**Density of states at the Fermi level, density of states near the Fermi level and mean nearest-neighbour distance of crystals that contain oxygen**

Logged here are 6 crystals that contain oxygen with their density of states at the Fermi level, density of states near the Fermi level and mean nearest-neighbour distance, computed at the PBEsol level using VASP 6.6.1.

| crystal | DOS at the Fermi level (states/eV per atom) | DOS within 0.2 eV of the Fermi level (states/eV per atom) | mean nearest-neighbour distance (Å) |
|---|---|---|---|
| FePbO2 (P4/mmm) | 1.126 | 0.524 | 2.3787 |
| NbRuO4 (Cmmm) | 0.690 | 0.690 | 1.9966 |
| SrHf3O6 (P4/mmm) | 0.540 | 0.501 | 2.1818 |
| CoAsO3 (P4mm) | 0.513 | 0.465 | 1.8798 |
| SrNbO3 (Imma) | 0.269 | 0.259 | 2.1367 |
| SrNbO3 (cubic perovskite) | 0.236 | 0.234 | 2.1755 |

Of the crystals listed, NbRuO4 has the highest density of states near the Fermi level, at 0.690 states/eV per atom, whilst SrNbO3 (cubic perovskite) has the lowest, at 0.234 states/eV per atom. Taken across the table, the crystals with the higher density of states at the Fermi level mostly show the higher density of states near the Fermi level too. It does not hold for FePbO2 against NbRuO4: density of states at the Fermi level 1.126 states/eV per atom against 0.690 states/eV per atom, but density of states near the Fermi level 0.524 states/eV per atom against 0.690 states/eV per atom, so the density of states near the Fermi level of FePbO2 is lower. Of the crystals listed, 3 contain strontium. Their mean density of states near the Fermi level is 0.331 states/eV per atom, whilst the others come to 0.560 states/eV per atom.